The table below gives the elastic constant C33, elastic constant C13 and mean nearest-neighbour distance of 10 crystals that contain strontium, calculated with PET-OMat-S in UPET.

```
crystal	structure	C33 (GPa)	C13 (GPa)	mean nearest-neighbour distance (Å)
SrPbP	P-6m2	64.00	4.78	3.0699
SrLi2Si2	I4/mmm	59.17	15.97	2.6719
SrLiP	P-62m	96.71	26.27	2.8969
SrZnGaPt	R3m	76.69	29.33	2.7386
SrTi2Si2	P4mm	67.09	30.58	2.6146
SrZnPdGe2	I-4m2	105.93	54.78	2.7333
SrCoAgAs2	P4/nmm	127.89	57.15	2.6238
Sr2MnOsO6	P4/mmm	245.83	77.07	2.1237
Sr2TiMnO6	P4/mmm	297.59	81.03	2.1017
Sr2ZrTaO6	P4/mmm	329.52	81.78	2.2116
```

On the whole, a higher elastic constant C13 goes with a smaller mean nearest-neighbour distance. The tendency does not hold for SrZnGaPt and SrLi2Si2. Here the crystal with the higher elastic constant C13, SrZnGaPt (29.33 GPa against 15.97 GPa), has the larger mean nearest-neighbour distance (2.7386 Å against 2.6719 Å). The values of mean nearest-neighbour distance span the interval between Sr2TiMnO6, with 2.1017 Å, and SrPbP, with 3.0699 Å.